### Maximum shift of a host atom and defect formation energy of point defects in crystals that contain hafnium

For 16 point defects in crystals that contain hafnium we calculated the maximum shift of a host atom and defect formation energy with PET-MAD-S 1.6 in UPET, and the table collects those values.

| crystal | crystal structure | defect | max. shift of a host atom (Å) | defect formation energy (eV) |
|---|---|---|---|---|
| Hf3ZnN | Cmcm | Zn interstitial, cell of 31 atoms | 0.58 | 2.85 |
| Hf2CS | R-3m | H interstitial, cell of 29 atoms | 0.25 | 0.97 |
| Hf2TiC3 | P-3m1 | Ti vacancy, cell of 23 atoms | 0.08 | 9.54 |
| ZrHfSi2 | Pmn2_1 | Si vacancy (next to 4 Hf, 2 Si and 3 Zr), cell of 31 atoms | 0.09 | 2.41 |
| Hf10CuSn7 | P-31m | Hf vacancy (14-fold site), cell of 35 atoms | 0.08 | 2.29 |
| ZrHfAl4C5 | R3m | C vacancy (site 5 of 5), cell of 32 atoms | 0.38 | 0.80 |
| Zr3HfCN3 | Pmmm | N-on-C antisite, cell of 32 atoms | 0.02 | −1.54 |
| Zr2HfTiN4 | Pmm2 | Zr vacancy (site 1 of 2), cell of 31 atoms | 0.09 | 4.81 |
| Hf2Ti3C2N3 | R3m | Ti vacancy (site 3 of 3), cell of 39 atoms | 0.11 | 6.48 |
| HfWN2 | P-6 | Hf vacancy (6-fold site), cell of 35 atoms | 0.16 | 3.59 |
| HfTiN | Cmmm | N vacancy (next to 4 Hf and 2 Ti), cell of 23 atoms | 0.04 | 4.30 |
| HfTi2CN2 | P-3m1 | Hf vacancy, cell of 23 atoms | 0.09 | 3.56 |
| Hf2NbMoN4 | P-6m2 | N vacancy (next to 3 Hf and 3 Nb), cell of 31 atoms | 0.05 | 2.88 |
| Hf4CN2 | Cmme | Hf vacancy (next to 4 N), cell of 27 atoms | 0.10 | 3.08 |
| Zr2Hf2CN2 | R3m | Hf interstitial, cell of 29 atoms | 0.24 | 6.81 |
| HfTiN2 | Cmmm | Ti vacancy (site 2 of 2), cell of 23 atoms | 0.10 | 2.36 |

Maximum shift of a host atom and defect formation energy don't seem to be connected in any clear way for these crystals.

Here every defect is neutral, and the pure elements serve as the source and sink for the exchanged atoms.